This section reports the Poisson's ratio, elastic constant C33, elastic constant C13 and minimum optical phonon frequency of 7 crystals that contain thallium. The values were calculated with CP2K 2026.2, using LDA.

| crystal | structure | Poisson's ratio | C33 (GPa) | C13 (GPa) | min. optical phonon at Γ (cm⁻¹) |
|---|---|---|---|---|---|
| Al2TlP3 | I-4m2 | 0.281 | 109.8 | 60 | 65 |
| TlAgSe2 | I-42d | 0.385 | 65.5 | 50 | 29 |
| InTlTe3 | R3m | 0.397 | 69.1 | 40 | 41 |
| KTlBr2 | P-3m1 | 0.344 | 36.6 | 19 | 46 |
| GaTlTeSe | R3m | 0.266 | 40.4 | 16 | 35 |
| GaTlGe2Te2 | R3m | 0.246 | 48.8 | 15 | 31 |
| Tl2Te5 | I4/m | 0.239 | 49.3 | 12 | 20 |

Of the crystals listed, InTlTe3 has the highest Poisson's ratio, 0.397, and Tl2Te5 has the lowest Poisson's ratio, 0.239. When the crystals are compared in pairs, the one with the higher Poisson's ratio usually also has the higher elastic constant C13. Compare InTlTe3 and Al2TlP3: the Poisson's ratio is higher for InTlTe3 (0.397 against 0.281), whereas the elastic constant C13 of InTlTe3 is lower (40 GPa against 60 GPa). This does not follow the tendency.